# Computed distance to the site's neighbours and change in volume per atom of magnesium-doped crystals

This table collects distance to the site's neighbours and change in volume per atom for 9 magnesium-doped crystals, each calculated with r2SCAN in the unnamed code.

```
crystal      crystal structure                                                             defect  mean distance to neighbours (Å)  change in volume (%)
CuAgHgSnTe4                I-4                                         Mg-doped, cell of 40 atoms                           2.7934                 1.889
GaAlN2                    P3m1                                         Mg-doped, cell of 32 atoms                           2.0350                 1.437
Si9Ge                      R3m                                         Mg-doped, cell of 40 atoms                           2.5744                 1.307
ZnS                zinc blende                                         Mg-doped, cell of 32 atoms                           2.4212                 0.958
Al                      I4/mmm                                         Mg-doped, cell of 36 atoms                           2.8612                 0.929
Zn2CdSe3                P6_3mc                                         Mg-doped, cell of 36 atoms                           2.5751                 0.834
CdAg2SnSeS3                 Cm                                         Mg-doped, cell of 32 atoms                           2.4998                 0.558
Sc3InN4                   Pmm2  Mg-doped, +2% biaxial strain in the (001) plane, cell of 32 atoms                           2.2335                −0.295
GaInTe2                 I4/mcm                                         Mg-doped, cell of 32 atoms                           2.7954                −1.780
```

Of all entries, Mg-doped Al has the largest distance to the site's neighbours (2.8612 Å) and Mg-doped GaAlN2 the smallest (2.0350 Å). Sorting the table by distance to the site's neighbours leaves the change in volume per atom without any clear pattern. Mg-doped CuAgHgSnTe4 and Mg-doped GaInTe2 have nearly the same distance to the site's neighbours, 2.7934 Å and 2.7954 Å, but clearly different changes in volume per atom, 1.889 % and −1.780 %.